We calculated the density and volume per atom for 6 crystals that contain selenium, using PET-OMat-S in UPET 0.3.1, and collected the results in the table that follows. The mean atomic mass is just the formula worked out, not something the calculations produce.

```
crystal,structure,density (g/cm³),mean atomic mass (u),volume per atom (Å³)
CdSn2Te2Se,P3m1,6.29,114.0,30.1
Sn4TeSe3,Cmmm,6.00,104.9,29.0
Rb2MnSe2,Ibam,3.72,76.8,34.3
Li2Sb2Se3S,Pm,4.60,65.8,23.8
Na3SbSe3S,R3m,3.61,57.5,26.5
Zn7SeS6,Imm2,4.18,52.1,20.7
```

Of all the crystals here, the volume per atom is largest for Rb2MnSe2 (34.3 Å³) and smallest for Zn7SeS6 (20.7 Å³). There is a tendency here: where the volume per atom is larger, the mean atomic mass is usually higher too. An exception is Rb2MnSe2: its volume per atom is larger than that of CdSn2Te2Se (34.3 Å³ against 30.1 Å³), yet its mean atomic mass is lower (76.8 u against 114.0 u). Of the crystals here, 3 contain sulfur. Their mean volume per atom is 23.7 Å³, against 31.1 Å³ for the others. Whether all of these crystals can be made is not something this kind of calculation shows, and some of them exist only on paper.